Calculations with PET-OMAD-S in UPET 0.3.1 yielded the elastic constant C13 and maximum zone-centre phonon frequency without LO shift of 6 crystals of space group P-6m2, which are listed below.

| crystal | C13 (GPa) | max. phonon at Γ, no LO shift (cm⁻¹) |
|---|---|---|
| W3Mo5N8 | 242.05 | 619.18 |
| Ta6AlSiC4 | 184.01 | 650.29 |
| TaNb4CN4 | 157.63 | 664.05 |
| V6GeSn | 103.52 | 321.63 |
| Pd2TeSe | 98.40 | 189.76 |
| Y2GaP3 | 51.33 | 292.37 |

Of all entries, TaNb4CN4 shows the highest maximum zone-centre phonon frequency without LO shift, 664.05 cm⁻¹, and Pd2TeSe the lowest, 189.76 cm⁻¹. In general, a higher maximum zone-centre phonon frequency without LO shift is accompanied by a higher elastic constant C13. An exception is TaNb4CN4: its maximum zone-centre phonon frequency without LO shift (664.05 cm⁻¹) is higher than that of W3Mo5N8 (619.18 cm⁻¹), yet its elastic constant C13 (157.63 GPa) is lower than that of W3Mo5N8 (242.05 GPa).